The table below lists the density, volume per atom and formation energy of 13 crystals of space group P4/mmm, as calculated with PBEsol in VASP 6.6.1.

```
crystal     density (g/cm³)  volume per atom (Å³)  formation energy (eV/atom)
LaPd2Pb              10.816                21.453                      -0.545
LaGeB12               4.023                10.061                      -0.097
CsTlSn2Cl6            3.980                32.849                      -1.219
LiBi                  7.800                22.985                      -0.402
Al4Ni3Ag              6.380                12.749                      -0.537
TaRh6W               14.487                14.073                      -0.442
CaZr2ZnO6             4.671                13.647                      -2.586
LaGa5Pt               8.390                19.299                      -0.600
AuAs3                 8.990                19.475                       0.091
Sr5AlCd4              4.894                31.038                      -0.274
ZrTaN2               11.237                11.090                      -1.510
LaYN2                 6.533                16.256                      -1.566
TiCdSO2               5.157                14.448                      -1.759
```

Among the crystals in the table, TaRh6W has the highest density, at 14.487 g/cm³, while CsTlSn2Cl6 has the lowest, at 3.980 g/cm³. In these data the density shows no consistent dependence on the formation energy.